### Calculation of ionisation energy, electron affinity and band gap for films that contain carbon

The table lists the ionisation energy, electron affinity and band gap of 10 films that contain carbon, as calculated at the r2SCAN+rVV10 level with VASP. The crystal structures had been relaxed beforehand with r2SCAN.

| crystal | crystal structure | film | ionisation energy (eV) | electron affinity (eV) | band gap (eV) |
|---|---|---|---|---|---|
| SiGe2C(11-20) | P3m1 | 7.1 Å | 4.8 | 4.6 | 0.27 |
| TaC(110) | zinc blende | 6.8 Å | 4.4 | 4.1 | 0.28 |
| SiC(100) | Pmma | 9.0 Å | 4.5 | 4.2 | 0.32 |
| Si2GeSnC2(010) | Cm | 6.9 Å | 4.9 | 4.6 | 0.35 |
| Na2PdC2(11-20) | P-3m1 | 8.9 Å | 3.8 | 3.0 | 0.82 |
| Al2CO(11-20) | P-6m2 | 3.5 Å | 5.7 | 3.2 | 2.50 |
| MgCd2C3N6(010) | C2/m | 15.5 Å | 5.1 | 2.5 | 2.57 |
| LiHC2O2(010) | P-1 | 4.7 Å | 6.5 | 3.2 | 3.24 |
| KCSN(010) | Pbcm | 16.4 Å | 6.2 | 1.6 | 4.58 |
| NaCNO(11-20) | R3m | 6.9 Å | 6.5 | 1.4 | 5.14 |

A larger band gap is, in most cases, accompanied by a higher ionisation energy. Na2PdC2(11-20) goes against this: its band gap is larger than that of SiGe2C(11-20) (0.82 eV against 0.27 eV), yet its ionisation energy is lower (3.8 eV against 4.8 eV).